The following table holds calculated ionisation energy, band gap and electron affinity for 10 single layers. The calculations used PBEsol+D3(BJ) and were run in PySCF. The geometries come from an earlier relaxation with PBE+D3(BJ).

| crystal | ionisation energy (eV) | band gap (eV) | electron affinity (eV) |
|---|---|---|---|
| Al2SeS | 6.0 | 1.93 | 4.1 |
| CdHgBr4 | 7.1 | 2.19 | 4.9 |
| BiSb3Te4Se2 | 5.0 | 0.68 | 4.4 |
| Bi2Se3 | 5.9 | 0.87 | 5.1 |
| InS | 5.7 | 1.97 | 3.8 |
| SnSeS | 6.2 | 0.87 | 5.3 |
| GeSnSe2S2 | 5.8 | 0.22 | 5.6 |
| BiSbTe3 | 5.1 | 0.76 | 4.4 |
| Bi4BrCl3O4 | 7.6 | 2.46 | 5.1 |
| InSe | 6.0 | 1.56 | 4.4 |

On the whole, a higher ionisation energy goes with a larger band gap. Compare SnSeS and InS: the first has the higher ionisation energy, 6.2 eV against 5.7 eV, but its band gap is smaller, 0.87 eV against 1.97 eV. For InS and GeSnSe2S2, the ionisation energy is almost the same (5.7 eV and 5.8 eV), while the band gap is 1.97 eV for the first and 0.22 eV for the second. No crystal here exceeds Bi4BrCl3O4 in band gap, and none falls below GeSnSe2S2.